Calculations with r2SCAN+rVV10 in the unnamed plane-wave code gave change in volume per atom, substitution energy and maximum gap near the Fermi level for 9 tin-doped crystals. The results are listed below.

```
crystal   crystal structure                      defect  change in volume (%)  substitution energy (eV)  max. gap near the Fermi level (eV)
InCuO2                 R-3m  Sn-doped, cell of 28 atoms                   0.9                     1.011                                 0.4
PbTiO3                 P4mm  Sn-doped, cell of 40 atoms                   0.9                     0.374                                 1.6
Al8SbAs7                 C2  Sn-doped, cell of 32 atoms                   1.5                     1.914                                 1.4
ZnSe               wurtzite  Sn-doped, cell of 36 atoms                   1.5                     4.090                                 0.3
MgGa2O4                Imma  Sn-doped, cell of 56 atoms                   2.0                     2.780                                 2.9
BaCd2P2               P-3m1  Sn-doped, cell of 30 atoms                   2.2                     1.894                                 0.6
AlGa3O6                  R3  Sn-doped, cell of 40 atoms                   2.8                     3.457                                 3.6
GeO2               P4_12_12  Sn-doped, cell of 24 atoms                   3.0                     0.977                                 3.7
ZrP2S6               P4_2/m  Sn-doped, cell of 36 atoms                   3.1                     1.880                                 1.8
```

Sn-doped ZnSe has the highest substitution energy in the table, 4.090 eV. The lowest substitution energy belongs to Sn-doped PbTiO3, with 0.374 eV. In this table, the substitution energy does not follow the maximum gap near the Fermi level in any clear way.

The defects are neutral. Their energies are for atoms exchanged with the pure elements.